**Transverse speed of sound and density in a set of crystals that contain sodium**

In this example we look at 9 crystals that contain sodium. For each of them the table gives the transverse speed of sound and density, all calculated with PBEsol using VASP 6.6.1.

```
crystal      structure  transverse speed of sound (km/s)  density (g/cm³)
NaSrSb           P-62m                               2.4             4.14
Na3LiTe2         Pn-3m                               1.8             3.08
NaReO4          I4_1/a                               1.6             5.42
NaCdSb          P4/nmm                               1.5             5.31
Na4Mg3ZnAs4      I-42m                               2.6             3.34
Na2NbVO6         Fm-3m                               4.8             4.23
NaLi2Co3O6        C2/m                               4.2             5.08
K2Na2HCl3       I4/mmm                               2.5             1.90
Na3IO            Pm-3m                               2.5             3.45
```

If we sort the table by density, NaReO4 comes out on top with 5.42 g/cm³, and K2Na2HCl3 sits at the bottom with 1.90 g/cm³. For these crystals, the transverse speed of sound varies without any clear link to the density.